### Maximum zone-centre phonon frequency without LO shift, longitudinal speed of sound and elastic constant C11 of crystals that contain scandium

For 15 crystals that contain scandium, the maximum zone-centre phonon frequency without LO shift, longitudinal speed of sound and elastic constant C11 shown below come from calculations with SevenNet-l3i5, run in SevenNet. Mean atomic mass comes straight from the formula rather than from the calculations. Some of these crystals exist only on paper, and calculations of this kind cannot show which of them can be made.

| crystal | structure | max. phonon at Γ, no LO shift (cm⁻¹) | longitudinal speed of sound (km/s) | C11 (GPa) | mean atomic mass (u) |
|---|---|---|---|---|---|
| ScAl3 | Cu3Au type | 269 | 6.605 | 142.25 | 31 |
| ScVNi2 | P4/mmm | 273 | 5.858 | 179.52 | 53 |
| Sc6O | P-31m | 443 | 7.589 | 199.42 | 41 |
| YScN2 | P4/mmm | 506 | 8.102 | 331.83 | 40 |
| YScInN3 | P3m1 | 591 | 6.979 | 319.54 | 48 |
| Sc2GaInO6 | R3 | 612 | 7.103 | 284.67 | 37 |
| ScAlIn2O6 | R3 | 620 | 6.875 | 295.56 | 40 |
| Sc3AlCd2O8 | R-3m | 628 | 6.711 | 240.84 | 37 |
| ScHfTiCuO6 | R3 | 633 | 5.828 | 259.50 | 43 |
| ScGa3O6 | R3 | 635 | 7.129 | 314.94 | 35 |
| Sc3AlO6 | R3 | 645 | 8.651 | 318.56 | 26 |
| ScAlO3 | R3 | 677 | 8.637 | 349.89 | 24 |
| Y2ScAlO6 | R-3 | 688 | 6.869 | 301.93 | 35 |
| ScAlCu2O4 | P-3m1 | 747 | 6.769 | 199.50 | 33 |
| Sc2Ti2O7 | Fd-3m | 782 | 8.729 | 361.17 | 27 |

Where the longitudinal speed of sound is higher, the elastic constant C11 is mostly higher too. The tendency has exceptions, among them Sc6O and Y2ScAlO6. Although the longitudinal speed of sound of Sc6O is higher, at 7.589 km/s against 6.869 km/s, its elastic constant C11 is lower: 199.42 GPa against 301.93 GPa. With a longitudinal speed of sound of 6.869 km/s against 6.769 km/s, Y2ScAlO6 and ScAlCu2O4 are close in that respect. Their elastic constants C11 are not, at 301.93 GPa and 199.50 GPa.